Below are the formation energy, density, Poisson's ratio and mean nearest-neighbour distance of 13 crystals that contain tellurium. All values come from calculations with PBEsol in CP2K.

| crystal | formation energy (eV/atom) | density (g/cm³) | Poisson's ratio | mean nearest-neighbour distance (Å) |
|---|---|---|---|---|
| Ba2CuTeSe6 (I4/m) | -0.84 | 5.5 | 0.3607 | 2.717 |
| Cd4TeSe2S (P3m1) | -0.51 | 5.4 | 0.3710 | 2.631 |
| ZnCd4Te5 (R3m) | -0.50 | 5.7 | 0.3384 | 2.773 |
| Pb4Te2SeS (Pmmm) | -0.48 | 7.8 | 0.2515 | 3.147 |
| GePbTeS (R3m) | -0.33 | 6.8 | 0.2531 | 2.885 |
| LiCuHgPbTe4 (I-4) | -0.33 | 6.3 | 0.3424 | 2.666 |
| Ge4SnTe2S3 (R3m) | -0.27 | 5.3 | 0.2825 | 2.742 |
| LiZnPTe4 (I-4) | -0.25 | 4.8 | 0.2943 | 2.558 |
| Ge4TeSe3 (R3m) | -0.24 | 5.7 | 0.2367 | 2.707 |
| GePbTeSe (P4/mmm) | -0.20 | 7.0 | 0.2361 | 3.025 |
| Hg4TeSe2S (P3m1) | -0.16 | 7.7 | 0.3779 | 2.654 |
| GeTe (NiAs type) | -0.07 | 6.1 | 0.2593 | 3.018 |
| CuGeTeSe (P4/mmm) | -0.06 | 6.7 | 0.2871 | 2.730 |

As a tendency, a larger mean nearest-neighbour distance goes with a lower Poisson's ratio. A few crystals may depart from it. The trend does not hold for ZnCd4Te5 and Ge4TeSe3. Although ZnCd4Te5 has the larger mean nearest-neighbour distance, 2.773 Å compared with 2.707 Å, its Poisson's ratio of 0.3384 is higher than that of Ge4TeSe3, 0.2367.